Calculated change in volume per atom, distance to the site's neighbours and maximum gap near the Fermi level for point defects in crystals that contain hafnium

For 11 point defects in crystals that contain hafnium, the table gives the change in volume per atom, distance to the site's neighbours and maximum gap near the Fermi level as calculated with PBE in Quantum ESPRESSO 7.5.

<table>
<tr><th>crystal</th><th>crystal structure</th><th>defect</th><th>change in volume (%)</th><th>mean distance to neighbours (Å)</th><th>max. gap near the Fermi level (eV)</th></tr>
<tr><td>ZrHfO4</td><td>Cmmm</td><td>12.5% Ga</td><td>-0.908</td><td>2.0547</td><td>3.530</td></tr>
<tr><td>Zr3HfO8</td><td>Pmm2</td><td>N-doped, cell of 24 atoms</td><td>0.623</td><td>2.0851</td><td>2.724</td></tr>
<tr><td>Hf3Ge3N8</td><td>R3</td><td>S-doped, cell of 28 atoms</td><td>5.069</td><td>2.4306</td><td>1.289</td></tr>
<tr><td>HfTi3O8</td><td>P-4m2</td><td>16.7% Nb</td><td>1.706</td><td>1.9995</td><td>2.249</td></tr>
<tr><td>HfGeO4</td><td>Cmmm</td><td>Ga-doped, cell of 24 atoms</td><td>1.254</td><td>2.0439</td><td>1.965</td></tr>
<tr><td>HfWO5</td><td>Pmma</td><td>Ta-doped, cell of 28 atoms</td><td>1.457</td><td>1.9846</td><td>0.832</td></tr>
<tr><td>HfTiGe2O8</td><td>I-4m2</td><td>Al-doped, cell of 24 atoms</td><td>-0.137</td><td>1.7768</td><td>2.815</td></tr>
<tr><td>HfO2</td><td>P2_1/c</td><td>F-doped, cell of 24 atoms</td><td>0.499</td><td>2.2111</td><td>4.088</td></tr>
<tr><td>ZrHfSi2O8</td><td>I-4m2</td><td>In-doped, cell of 48 atoms</td><td>3.033</td><td>1.9847</td><td>4.403</td></tr>
<tr><td>Hf3Si3N8</td><td>R-3m</td><td>O-doped, cell of 28 atoms</td><td>0.252</td><td>2.1113</td><td>1.426</td></tr>
<tr><td>Hf3GeO8</td><td>P-43m</td><td>16.7% Zr</td><td>0.236</td><td>2.2363</td><td>4.031</td></tr>
</table>

No clear trend connects distance to the site's neighbours with maximum gap near the Fermi level in this table. The distance to the site's neighbours of Ta-doped HfWO5 and of In-doped ZrHfSi2O8 is almost equal, 1.9846 Å and 1.9847 Å, yet the maximum gap near the Fermi level differs clearly, 0.832 eV against 4.403 eV.